This table collects calculated mean nearest-neighbour distance and surface energy for 18 films that contain vanadium, obtained with PET-OMat-S in UPET 0.3.1.

| crystal | crystal structure | film | mean nearest-neighbour distance (Å) | surface energy (J/m²) |
|---|---|---|---|---|
| VAu4(110) | I4/m | 13.6 Å | 2.8022 | 1.069 |
| YVAl6(100) | I4mm | 6.0 Å | 2.7302 | 1.266 |
| VPt2(010) | Immm | 3.8 Å | 2.6076 | 2.410 |
| VNi2(010) | Immm | 7.0 Å | 2.4781 | 2.808 |
| VNi3(100) | I4/mmm | 5.3 Å | 2.4564 | 2.729 |
| V5S4(110) | I4/m | 18.8 Å | 2.3500 | 0.736 |
| VFeSi2(100) | P2_1 | 9.1 Å | 2.3308 | 2.196 |
| TiVCo2Si2(010) | P2_1/m | 5.5 Å | 2.3253 | 2.611 |
| VNiSi(110) | half-Heusler | 5.7 Å | 2.3200 | 2.076 |
| VFe(110) | CsCl type | 4.0 Å | 2.3169 | 2.447 |
| VCo6Ge6(10-11) | P6/mmm | 3.7 Å | 2.3132 | 1.329 |
| Hf2VCN2(010) | Imm2 | 6.6 Å | 2.1504 | 1.195 |
| ZrVC2(110) | P4/mmm | 4.4 Å | 2.0608 | 1.120 |
| Ti5VN6(100) | C2/m | 6.3 Å | 2.0565 | 0.995 |
| TaVN(100) | P4/nmm | 6.1 Å | 2.0521 | 2.724 |
| ScVB2(010) | P2_1/m | 6.1 Å | 1.9941 | 2.516 |
| VCoB2(100) | I-4m2 | 4.4 Å | 1.9431 | 3.525 |
| VO2(001) | P4_2/mnm | 5.6 Å | 1.8351 | 1.229 |

Of all entries, VAu4(110) has the largest mean nearest-neighbour distance, 2.8022 Å, and VO2(001) the smallest, 1.8351 Å. In this table, surface energy and mean nearest-neighbour distance show no clear relation.